The following table gives calculated values for the lattice parameter a, maximum zone-centre phonon frequency without LO shift and minimum optical phonon frequency of 10 crystals of the Cu3Au type. The calculations were carried out in UPET with PET-OMat-S.

| crystal | a (Å) | max. phonon at Γ, no LO shift (cm⁻¹) | min. optical phonon at Γ (cm⁻¹) |
|---|---|---|---|
| Li3La | 4.76 | 280.88 | −47.22 |
| La3Al | 4.98 | 140.53 | 33.83 |
| Th3Na | 5.04 | 184.83 | 62.03 |
| Hf3Ag | 4.37 | 144.74 | 83.46 |
| FeIr3 | 3.82 | 164.65 | 102.49 |
| ZnAl3 | 4.02 | 291.46 | 121.00 |
| Ni3P | 3.49 | 308.23 | 137.74 |
| Ni3Sb | 3.72 | 243.44 | 140.82 |
| Nb3Si | 4.09 | 271.95 | 193.88 |
| CoNi3 | 3.51 | 275.38 | 202.28 |

The table suggests an inverse connection between minimum optical phonon frequency and lattice parameter a. Crystals with a higher minimum optical phonon frequency usually show a smaller lattice parameter a. The tendency does not hold for every pair. Compare Th3Na and Li3La: Th3Na has the higher minimum optical phonon frequency (62.03 cm⁻¹ against −47.22 cm⁻¹), while its lattice parameter a is larger (5.04 Å against 4.76 Å). Beginners should take care when reading the phonon frequencies in this table. A negative entry does not describe an ordinary vibration but stands for an imaginary frequency, which means that the structure is not stable in the form given.